**Overview of sulfur vacancies with calculated defect formation energy, maximum shift of a host atom, outward shift of the neighbours and density of states near the Fermi level**

The table lists the defect formation energy, maximum shift of a host atom, outward shift of the neighbours and density of states near the Fermi level of 12 sulfur vacancies, calculated with PBE+D3(BJ) in VASP.

| crystal | crystal structure | defect | defect formation energy (eV) | max. shift of a host atom (Å) | mean outward shift of neighbours (Å) | DOS within 0.4 eV of the Fermi level (states/eV per atom) |
|---|---|---|---|---|---|---|
| NbVW2S8 | P3m1 | S vacancy (site 1 of 8), cell of 35 atoms | 3.59 | 0.028 | -0.021 | 0.33 |
| NbMoSe2S2 | P-6m2 | S vacancy, cell of 23 atoms | 2.90 | 0.345 | 0.142 | 0.30 |
| VMoS4 | P-6m2 | S vacancy (next to 3 V), cell of 23 atoms | 2.03 | 0.516 | 0.187 | 0.24 |
| TiSnSeS3 | Pm | S vacancy (site 1 of 3), cell of 23 atoms | 0.94 | 0.403 | 0.366 | 0.26 |
| NbMo3S8 | Pmm2 | S vacancy (site 3 of 4), cell of 23 atoms | 2.93 | 0.069 | -0.049 | 0.21 |
| NbWS4 | P-6m2 | S vacancy (next to 3 W), cell of 23 atoms | 3.78 | 0.040 | -0.035 | 0.42 |
| Hf2TaSeS5 | P3m1 | S vacancy (site 2 of 5), cell of 35 atoms | 4.20 | 0.030 | 0.014 | 0.37 |
| TaMoSeS3 | P3m1 | S vacancy (site 2 of 3), cell of 23 atoms | 3.55 | 0.047 | -0.020 | 0.42 |
| NbVS4 | P-6m2 | S vacancy (next to 3 V), cell of 23 atoms | 1.94 | 0.609 | 0.213 | 0.60 |
| NbW3S8 | Pmm2 | S vacancy (site 2 of 4), cell of 23 atoms | 3.07 | 0.087 | -0.061 | 0.20 |
| PtSeS | C2/m | S vacancy, cell of 35 atoms | 2.35 | 0.086 | -0.006 | 0.25 |
| Pt3SeS5 | P3m1 | S vacancy (site 3 of 5), cell of 35 atoms | 2.12 | 0.126 | 0.036 | 0.22 |

The table shows a tendency for the defect formation energy to decrease as the outward shift of the neighbours increases. The S vacancy in Hf2TaSeS5 departs from this tendency: its outward shift of the neighbours is larger than that of the S vacancy in NbMo3S8 (0.014 Å against -0.049 Å), yet its defect formation energy is higher (4.20 eV against 2.93 eV). The outward shift of the neighbours ranges from -0.061 Å for the S vacancy in NbW3S8 to 0.366 Å for the S vacancy in TiSnSeS3.